For 8 point defects in crystals that contain oxygen, the table gives the distance to the site's neighbours, change in volume per atom and maximum gap near the Fermi level. These are calculated values, obtained with PBE in Quantum ESPRESSO 7.5.

```
crystal    crystal structure                                          defect  mean distance to neighbours (Å)  change in volume (%)  max. gap near the Fermi level (eV)
Ga2O3                   R-3c                      Al-doped, cell of 40 atoms                            1.958                −0.823                               2.566
YAlO3                   P3m1                                         4.76% N                            1.840                 0.593                               1.844
Li6MoGeO8                 P2                                         12.5% F                            2.138                 0.998                               1.431
Al3InO6                   R3                                         8.33% N                            2.035                 1.232                               1.954
SrTiO3                  Imma                                         8.33% F                            2.147                 1.294                               2.100
Sr3Ti2O7              I4/mmm                                         14.3% N                            2.020                 1.403                               0.875
LiAlO2                  R-3m  25% Cd, +1% biaxial strain in the (0001) plane                            2.120                 3.219                               3.996
MgZnO2                 P-6m2                      Cl-doped, cell of 32 atoms                            2.373                 5.668                               1.159
```

Of all the crystals listed, Cl-doped MgZnO2 has the largest change in volume per atom (5.668 %) and Al-doped Ga2O3 the smallest (−0.823 %). The distance to the site's neighbours and the change in volume per atom tend to move in the same direction here, so crystals with a larger distance to the site's neighbours generally have a larger change in volume per atom. Compare Li6MoGeO8 with 12.5% F and Sr3Ti2O7 with 14.3% N. The distance to the site's neighbours is larger for Li6MoGeO8 with 12.5% F (2.138 Å against 2.020 Å), but the change in volume per atom of Li6MoGeO8 with 12.5% F is smaller (0.998 % against 1.403 %), contrary to the trend. SrTiO3 with 8.33% F and LiAlO2 with 25% Cd also go against the tendency. The distance to the site's neighbours of SrTiO3 with 8.33% F is larger (2.147 Å against 2.120 Å), but its change in volume per atom (1.294 %) is smaller than that of LiAlO2 with 25% Cd (3.219 %).